### Crystals that contain tantalum: density of states near the Fermi level and elastic constant C13

We report the density of states near the Fermi level and elastic constant C13 of 14 crystals that contain tantalum, calculated at the PBE level with VASP 6.6.1.

```
crystal            DOS within 0.2 eV of the Fermi level (states/eV per atom)  C13 (GPa)
TiTaCo2 (P4/mmm)                                                       0.869        155
TaSi (I4_1md)                                                          0.827        127
TaNbGe2 (P4/mmm)                                                       0.704         46
TaNbMo3 (R3m)                                                          0.530        184
TaMoC2 (P4/mmm)                                                        0.472        157
TaWC2 (P4/mmm)                                                         0.409        126
TaMoN2 (P-3m1)                                                         0.401        186
Zr2TaNbN4 (P-6m2)                                                      0.394        149
TaP (P-62m)                                                            0.354        117
TaSiC2 (P6_3mc)                                                        0.348        105
TaB2 (P6/mmm)                                                          0.338        201
TaAlRu2 (P4/mmm)                                                       0.240        141
TaNbAsP (P3m1)                                                         0.193        141
TaP (WC type)                                                          0.150        157
```

Across these crystals, density of states near the Fermi level does not follow elastic constant C13 in any evident way. Crystals that contain molybdenum (3 in total) have a mean elastic constant C13 of 176 GPa, against 133 GPa for the others.